**Calculated lattice parameter c, mean nearest-neighbour distance and Fermi velocity for crystals of space group P-4m2**

This table gathers the lattice parameter c, mean nearest-neighbour distance and Fermi velocity of 8 crystals of space group P-4m2, all computed at the SCAN level with VASP.

| crystal | c (Å) | mean nearest-neighbour distance (Å) | mean Fermi velocity (×10⁵ m/s) |
|---|---|---|---|
| PbC3 | 6.604 | 1.8489 | 7.44 |
| Sb2AsN | 5.527 | 2.4128 | 4.74 |
| BSbN2 | 5.198 | 1.7876 | 4.31 |
| VWC2 | 4.582 | 1.9764 | 3.87 |
| GeSnPb2 | 6.538 | 2.8011 | 6.94 |
| InAuP2 | 4.529 | 2.4329 | 6.69 |
| Al2AsN | 5.000 | 2.0833 | 4.35 |
| InAuSb2 | 6.069 | 2.6789 | 7.22 |

Read row by row, the table suggests that the lattice parameter c mostly follows the Fermi velocity upward. The trend fails for InAuP2 against BSbN2: InAuP2 leads in Fermi velocity (6.69 ×10⁵ m/s against 4.31 ×10⁵ m/s), but its lattice parameter c is smaller (4.529 Å against 5.198 Å). A mean Fermi velocity of 4.47 ×10⁵ m/s is found for the 3 entries that contain nitrogen, compared with 6.43 ×10⁵ m/s for the rest. Among these crystals, PbC3 has the highest Fermi velocity, at 7.44 ×10⁵ m/s, and VWC2 the lowest, at 3.87 ×10⁵ m/s.